# Crystals of space group Fmmm that contain germanium: mean nearest-neighbour distance and density

The table gives calculated mean nearest-neighbour distance and density for 10 crystals of space group Fmmm that contain germanium. The calculations were done in VASP at the PBEsol level. Only the mean atomic mass is not a calculated result here. It follows from the formula alone.

\begin{tabular}{lrrr}
\hline
crystal & mean nearest-neighbour distance (Å) & density (g/cm³) & mean atomic mass (u) \\
\hline
ZrSi4GeSn2O16 & 1.86 & 5.4 & 32.1 \\
HfGeO4 & 1.80 & 3.4 & 52.5 \\
SiGe & 2.39 & 3.7 & 50.4 \\
Pt6Si2Ge & 2.47 & 15.3 & 144.4 \\
LaNi2Ge2 & 2.53 & 7.9 & 80.3 \\
FeSiGe & 2.44 & 6.7 & 52.2 \\
HfTi3Si2Ge2 & 2.64 & 7.0 & 65.4 \\
Ti4Si3Ge & 2.62 & 5.0 & 43.5 \\
CuGe2 & 2.59 & 7.4 & 69.6 \\
Ti8Si7Ge & 2.61 & 4.7 & 40.8 \\
\hline
\end{tabular}

- Pt6Si2Ge comes out with the highest density in the table, 15.3 g/cm³, while HfGeO4 has the lowest, 3.4 g/cm³.
- Crystals with a higher density mostly also have a higher mean atomic mass.
- This does not hold for ZrSi4GeSn2O16 and HfGeO4, though: the density of ZrSi4GeSn2O16 is higher (5.4 g/cm³ compared with 3.4 g/cm³), yet its mean atomic mass is lower than that of HfGeO4 (32.1 u compared with 52.5 u).
- HfGeO4 has heavier atoms than ZrSi4GeSn2O16 but still the lower density. The reason is the volume per atom: 25.8 Å³ for HfGeO4 compared with 9.9 Å³ for ZrSi4GeSn2O16.